# Computed lattice parameters a for a set of crystals of space group I4/mcm

The following table collects lattice parameters a for 7 crystals of space group I4/mcm. These are calculated values, obtained with vdW-DF-cx using VASP 6.6.1. We should keep in mind that the mean atomic mass is taken from the formula. It is not a calculated result.

```
crystal,mean atomic mass (u),a (Å)
In2Co,96.2,6.24
In2Cu,97.7,6.59
RuSn2,112.8,6.37
RuGe2,82.1,5.83
In2Pt,141.6,6.64
In2Rh,110.8,6.38
In2Ir,140.6,6.44
```

Crystals with a higher mean atomic mass tend to have a larger lattice parameter a as well. We should not read too much into this tendency. For RuSn2 the mean atomic mass is 112.8 u and for In2Cu it is 97.7 u, so RuSn2 has the higher mean atomic mass. Its lattice parameter a, however, is smaller, at 6.37 Å against 6.59 Å. A clear trend appears in In2Co 6.24 Å, In2Rh 6.38 Å, In2Ir 6.44 Å, where only one element changes down a group: the lattice parameter a increases from each crystal to the next. Among the crystals in the table, In2Pt has the largest lattice parameter a (6.64 Å), and RuGe2 has the smallest lattice parameter a (5.83 Å).